**Mean nearest-neighbour distance and elastic constant C11 of crystals that contain oxygen**

Values of mean nearest-neighbour distance and elastic constant C11 for 7 crystals that contain oxygen are given below. They were calculated with MACE 0.3.16 at the MACE-MPA-0 level.

| crystal | structure | mean nearest-neighbour distance (Å) | C11 (GPa) |
|---|---|---|---|
| MgCd4O5 | R3m | 2.15 | 120 |
| KBa2BrO6 | Fm-3m | 2.12 | 152 |
| Sr2Hf3PbO9 | P4/mmm | 2.24 | 327 |
| PtIrO4 | P-42_1m | 1.99 | 201 |
| BaSrZr2O6 | Fm-3m | 2.29 | 300 |
| Zr2HfNbO8 | I-42m | 2.04 | 385 |
| Sr2HfTiO6 | P4/m | 2.13 | 276 |

No clear link between the elastic constant C11 and the mean nearest-neighbour distance is seen here. BaSrZr2O6 and PtIrO4 mark the two ends of the mean nearest-neighbour distance range. The value is 2.29 Å for BaSrZr2O6 and 1.99 Å for PtIrO4.